**Mean nearest-neighbour distance, density of states near the Fermi level and shear modulus of crystals of three elements**

For 10 crystals of three elements we calculated the mean nearest-neighbour distance, density of states near the Fermi level and shear modulus with PBEsol, using GPAW. The results are collected in the table below. It should be borne in mind that the mean atomic mass is determined by the formula and not by the calculations.

| crystal | structure | mean nearest-neighbour distance (Å) | mean atomic mass (u) | DOS within 0.2 eV of the Fermi level (states/eV per atom) | shear modulus (GPa) |
|---|---|---|---|---|---|
| HfRu2Sn | Heusler | 2.76 | 124.8 | 0.12 | 117 |
| Hf2TiC3 | P-3m1 | 2.25 | 73.5 | 0.15 | 188 |
| Cd3SnS4 | Pm-3m | 2.73 | 73.0 | 0.16 | 35 |
| WSiGe | I4mm | 2.63 | 94.9 | 0.16 | 167 |
| Ba2SrSi6 | P-3m1 | 2.68 | 59.0 | 0.31 | 38 |
| Na2AuSn | F-43m | 3.01 | 90.4 | 0.35 | 17 |
| ZrTaN2 | P-3m1 | 2.23 | 75.0 | 0.41 | 196 |
| WSiAs | P4/nmm | 2.56 | 95.6 | 0.51 | 85 |
| TaMoC2 | Imm2 | 2.18 | 75.2 | 0.59 | 195 |
| NiRu2Mo | P-6m2 | 2.58 | 89.2 | 1.32 | 121 |

Broadly speaking, the mean nearest-neighbour distance and the shear modulus move in opposite directions: where the former is larger, the latter is usually lower. The comparison of HfRu2Sn with Ba2SrSi6 runs counter to this trend. Although HfRu2Sn has the larger mean nearest-neighbour distance of the two (2.76 Å against 2.68 Å), its shear modulus is higher (117 GPa against 38 GPa).